### The density of states near the Fermi level, formation energy and mean nearest-neighbour distance of crystals that contain palladium

Using VASP 6.6.1 with LDA, the density of states near the Fermi level, formation energy and mean nearest-neighbour distance were calculated for 9 crystals that contain palladium, and the results are gathered in the table.

| crystal | structure | DOS within 0.2 eV of the Fermi level (states/eV per atom) | formation energy (eV/atom) | mean nearest-neighbour distance (Å) |
|---|---|---|---|---|
| PdPtSi2 | P2_1/m | 0.2 | -0.6959 | 2.413 |
| Al2PdSi2 | P-3m1 | 0.3 | -0.0985 | 2.454 |
| ZnPd | R-3m | 0.4 | -0.4206 | 2.572 |
| PdTeSe | P3m1 | 0.4 | -0.3710 | 2.584 |
| CoHgPd2O4 | C2/m | 0.5 | -0.7348 | 1.921 |
| PdPtSe2 | R3m | 0.5 | -0.2662 | 2.422 |
| Pd2Si | antifluorite | 0.6 | -0.6646 | 2.435 |
| CoPd | P-3m1 | 0.8 | 0.0749 | 2.463 |
| AuPd3 | Pmm2 | 1.7 | 0.0042 | 2.720 |

The mean nearest-neighbour distance and the formation energy tend to rise together, with a larger mean nearest-neighbour distance generally accompanied by a higher formation energy. Not every crystal follows this pattern. Compare ZnPd and Al2PdSi2, whose mean nearest-neighbour distance values are 2.572 Å and 2.454 Å, respectively. Although the mean nearest-neighbour distance of ZnPd is larger, its formation energy (-0.4206 eV/atom) is lower than that of Al2PdSi2 (-0.0985 eV/atom). At one end of the range sits CoPd, with a formation energy of 0.0749 eV/atom. At the other end is CoHgPd2O4, with -0.7348 eV/atom. Pd2Si and CoPd have nearly the same mean nearest-neighbour distance (2.435 Å and 2.463 Å), yet their formation energy values differ clearly, at -0.6646 eV/atom and 0.0749 eV/atom.